### Table of elastic constant C11 and lattice parameter a for crystals of the CsCl type

The table below lists the elastic constant C11 and lattice parameter a of 14 crystals of the CsCl type, as calculated with PET-MAD-S 1.6 in UPET.

| crystal | C11 (GPa) | a (Å) |
|---|---|---|
| CaLi | 26.28 | 3.98 |
| InI | 33.01 | 4.23 |
| TlI | 34.51 | 4.26 |
| LaIn | 38.14 | 3.94 |
| LiAu | 53.75 | 3.11 |
| LiSc | 74.10 | 3.49 |
| CdAu | 103.07 | 3.35 |
| YCu | 117.40 | 3.46 |
| LuAu | 130.03 | 3.49 |
| ZnPd | 134.49 | 3.03 |
| ZnNi | 155.60 | 2.85 |
| AlNi | 185.20 | 2.86 |
| ScRu | 235.36 | 3.19 |
| RuSi | 436.47 | 2.91 |

As the lattice parameter a increases, the elastic constant C11 mostly decreases. Not every pair follows this pattern. For LuAu the lattice parameter a is 3.49 Å and for LiAu it is 3.11 Å, so LuAu has the larger lattice parameter a, yet the elastic constant C11 of LuAu, 130.03 GPa, is higher than the 53.75 GPa of LiAu. Comparing TlI with CaLi yields one more exception: the lattice parameter a is larger for TlI (4.26 Å) than for CaLi (3.98 Å), but the elastic constant C11 of TlI (34.51 GPa) is higher than that of CaLi (26.28 GPa).